In the following table, 10 point defects in crystals that contain ruthenium are compared by their density of states near the Fermi level and maximum shift of a host atom. These values come from calculations with PBEsol in Quantum ESPRESSO.

| crystal | crystal structure | defect | DOS within 0.4 eV of the Fermi level (states/eV per atom) | max. shift of a host atom (Å) |
|---|---|---|---|---|
| NiRu | R-3m | Ni-on-Ru antisite, cell of 32 atoms | 1.45 | 0.035 |
| Pd3Ru | P6_3/mmc | B interstitial, cell of 25 atoms | 1.38 | 0.135 |
| Ru | hcp | Ru interstitial, cell of 37 atoms | 0.82 | 0.768 |
| Nb2PtRu | P4/mmm | Ru-on-Nb antisite, cell of 32 atoms | 0.77 | 0.183 |
| TiNbRu2 | Heusler | Ti-on-Ru antisite, cell of 32 atoms | 0.77 | 0.026 |
| RuO2 | rutile | O interstitial, cell of 25 atoms | 0.63 | 0.679 |
| AlRu | CsCl type | B interstitial, cell of 33 atoms | 0.60 | 0.470 |
| NbAlCuRu | Pmmm | Cu vacancy, cell of 31 atoms | 0.57 | 0.083 |
| Ba3ZrRu2O9 | P6_3/mmc | Ru vacancy, cell of 29 atoms | 0.53 | 0.533 |
| RuWO4 | Cmmm | Ru-on-W antisite, cell of 24 atoms | 0.48 | 0.110 |

Of the crystals in the table, the Ni-on-Ru antisite in NiRu has the highest density of states near the Fermi level, at 1.45 states/eV per atom, and the Ru-on-W antisite in RuWO4 has the lowest density of states near the Fermi level, at 0.48 states/eV per atom. For this set of crystals, the maximum shift of a host atom does not follow the density of states near the Fermi level in any obvious way. Taking only the 3 crystals that contain oxygen, the mean density of states near the Fermi level comes out as 0.55 states/eV per atom, compared with 0.91 states/eV per atom for the remaining ones.